CP2K calculations at the PBE+D3 level gave the effective electron mass and mean nearest-neighbour distance of 10 single layers shown in the table.

| crystal | electron mass (mₑ) | mean nearest-neighbour distance (Å) |
|---|---|---|
| ZnSn3O4 | 0.664 | 2.129 |
| PbO | 0.373 | 2.279 |
| GaInTeSe | 0.157 | 2.652 |
| GaS | 0.210 | 2.354 |
| BiSbTe2Se | 0.099 | 3.015 |
| Cd2SbPS6 | 0.225 | 2.320 |
| Ge2CO2 | 0.325 | 1.856 |
| SnSe2 | 0.328 | 2.755 |
| Bi2Te2Se | 0.095 | 3.077 |
| GaTe | 0.108 | 2.581 |

The mean nearest-neighbour distance and the effective electron mass tend to change in opposite directions: crystals with a larger mean nearest-neighbour distance mostly have a smaller effective electron mass. One exception is SnSe2. Its mean nearest-neighbour distance is larger than that of GaS (2.755 Å against 2.354 Å), but its effective electron mass, 0.328 mₑ, is larger than that of GaS, 0.210 mₑ. Bi2Te2Se has the largest mean nearest-neighbour distance (3.077 Å) and Ge2CO2 the smallest (1.856 Å).